Computed outward shift of the neighbours and maximum shift of a host atom of arsenic vacancies

The table below holds calculated values of outward shift of the neighbours and maximum shift of a host atom for 11 arsenic vacancies. All of them come from PET-OMAD-S runs in UPET 0.3.1.

| crystal | crystal structure | defect | mean outward shift of neighbours (Å) | max. shift of a host atom (Å) |
|---|---|---|---|---|
| TaNbAsP | Imm2 | As vacancy, cell of 35 atoms | -0.02 | 0.05 |
| In4As3P | I-42m | As vacancy (site 2 of 2), cell of 31 atoms | -0.09 | 0.58 |
| Al2In2As3P | Fmm2 | As vacancy (site 2 of 2), cell of 39 atoms | -0.09 | 0.55 |
| BaAg2As2 | I4/mmm | As vacancy, cell of 24 atoms | -0.10 | 0.18 |
| Ga3Sb2As | P3m1 | As vacancy, cell of 23 atoms | -0.22 | 0.99 |
| GaInAs2 | R3m | As vacancy (next to 1 Ga and 3 In), cell of 27 atoms | -0.25 | 0.50 |
| GaAs | Pa-3 | As vacancy, cell of 31 atoms | -0.31 | 0.98 |
| AlGa2SbAs2 | Imm2 | As vacancy (next to 2 Al and 2 Ga), cell of 29 atoms | -0.40 | 0.54 |
| Ga3SbAsP | P3m1 | As vacancy, cell of 23 atoms | -0.49 | 1.60 |
| CaAlAs | P3m1 | As vacancy, cell of 26 atoms | -0.55 | 1.30 |
| AlBSbAs | Pmm2 | As vacancy, cell of 31 atoms | -0.58 | 2.22 |

Crystals with a larger outward shift of the neighbours mostly have a smaller maximum shift of a host atom. Compare the As vacancy in In4As3P with the As vacancy in GaInAs2: the As vacancy in In4As3P has the larger outward shift of the neighbours (-0.09 Å versus -0.25 Å) but the larger maximum shift of a host atom (0.58 Å versus 0.50 Å). A further counterexample comes from the As vacancy in Ga3Sb2As and the As vacancy in AlGa2SbAs2. The outward shift of the neighbours of the As vacancy in Ga3Sb2As (-0.22 Å) exceeds that of the As vacancy in AlGa2SbAs2 (-0.40 Å), yet the As vacancy in Ga3Sb2As has a maximum shift of a host atom of 0.99 Å, which is larger than the 0.54 Å of the As vacancy in AlGa2SbAs2.